Crystals of two elements: band gaps from calculation

Listed here are 8 crystals of two elements together with their band gaps, which were obtained from WC calculations in GPAW 26.7.0. Structural relaxation had been carried out separately with LDA, prior to the calculations reported here. The mean atomic mass is not a calculated result but follows directly from the chemical formula.

<table>
<tr><th>crystal</th><th>structure</th><th>mean atomic mass (u)</th><th>band gap (eV)</th></tr>
<tr><td>ZrO2</td><td>Pca2_1</td><td>41</td><td>3.90</td></tr>
<tr><td>ZnS</td><td>zinc blende</td><td>49</td><td>2.18</td></tr>
<tr><td>ZnO</td><td>P4_2/mnm</td><td>41</td><td>0.74</td></tr>
<tr><td>SiC</td><td>R-3m</td><td>20</td><td>0.27</td></tr>
<tr><td>PdCl2</td><td>rutile</td><td>59</td><td>0.00</td></tr>
<tr><td>NbW</td><td>Cmmm</td><td>138</td><td>0.00</td></tr>
<tr><td>Si2Sn</td><td>P3m1</td><td>58</td><td>0.00</td></tr>
<tr><td>Ni3Pd</td><td>Pmm2</td><td>71</td><td>0.00</td></tr>
</table>

Moving to entries with a larger band gap, one usually finds that the mean atomic mass is lower. One deviation concerns ZnS and SiC, where the band gap is larger for ZnS (2.18 eV, compared with 0.27 eV for SiC) but the mean atomic mass of ZnS (49 u) is higher than that of SiC (20 u).

The band gaps reported here were obtained with WC, which usually gives smaller values than are measured.